Table of lattice parameter a and density for a set of crystals of space group R3 that contain sulfur

This report covers 11 crystals of space group R3 that contain sulfur. Their lattice parameter a and density were obtained from SevenNet-l3i5 calculations carried out in SevenNet and are given in the following table. The mean atomic mass is included for reference. It is obtained from the formula and does not depend on the calculations.

| crystal | a (Å) | density (g/cm³) | mean atomic mass (u) |
|---|---|---|---|
| Na2Sb2S3O3 | 5.5192 | 3.720 | 43.37 |
| FeCo2NiS6 | 5.7875 | 4.980 | 42.48 |
| Na2Nb2S3O3 | 6.0133 | 3.700 | 37.60 |
| Li2NbVS6 | 6.1530 | 3.123 | 35.01 |
| Li2NbSbS6 | 6.3409 | 3.469 | 42.09 |
| Al2Cu3S6 | 6.3801 | 3.351 | 39.72 |
| Li2NbBiS6 | 6.3966 | 4.041 | 50.81 |
| Zn6Se5S | 6.9590 | 4.902 | 68.27 |
| Mg6Se5S | 7.3122 | 3.014 | 47.73 |
| Cd6Se5S | 7.5508 | 5.198 | 91.78 |
| Hg6Se5S | 7.6238 | 7.462 | 135.87 |

On the whole, mean atomic mass and lattice parameter a move in the same direction across the table, although individual crystals depart from this. Na2Sb2S3O3 and Li2NbVS6 form an exception: the higher mean atomic mass belongs to Na2Sb2S3O3 (43.37 u, compared with 35.01 u), whereas its lattice parameter a (5.5192 Å) is smaller than that of Li2NbVS6 (6.1530 Å). Among all entries, the lattice parameter a is largest for Hg6Se5S, with 7.6238 Å, and smallest for Na2Sb2S3O3, with 5.5192 Å.